# Overview of maximum gap near the Fermi level, substitution energy and distance to the site's neighbours in tin-doped crystals

Here you will find 9 tin-doped crystals together with their maximum gap near the Fermi level, substitution energy and distance to the site's neighbours. Every value comes from a PBE calculation run in GPAW.

```
crystal,crystal structure,defect,max. gap near the Fermi level (eV),substitution energy (eV),mean distance to neighbours (Å)
AlInAsP,Pm,"Sn-doped, cell of 24 atoms",0.2,1.860,2.72
Al3SbAs2,P3m1,"Sn-doped, cell of 24 atoms",0.5,1.888,2.64
GaInS3,Cm,"Sn-doped, cell of 30 atoms",0.6,1.075,2.42
Ga7Te10,R32,"Sn-doped, cell of 34 atoms",0.7,1.032,2.89
BAs,wurtzite,"Sn-doped, −2% biaxial strain in the (0001) plane, cell of 36 atoms",0.8,2.246,2.20
Al2CdTe4,I-4,"Sn-doped, cell of 35 atoms",0.9,1.261,2.94
AlInS3,R3c,"Sn-doped, cell of 30 atoms",1.0,0.927,2.70
YScInN3,Imm2,"Sn-doped, cell of 30 atoms",1.2,0.874,2.31
Al2TeSe,–,"Sn-doped, sheet, cell of 36 atoms",1.5,1.442,2.79
```

Knowing the substitution energy of a crystal here tells you little about its distance to the site's neighbours. The mean distance to the site's neighbours is 2.87 Å for the 3 crystals that contain tellurium and 2.50 Å for all the others.

We treat the defects as neutral and take the pure elements as the source and sink for added or removed atoms.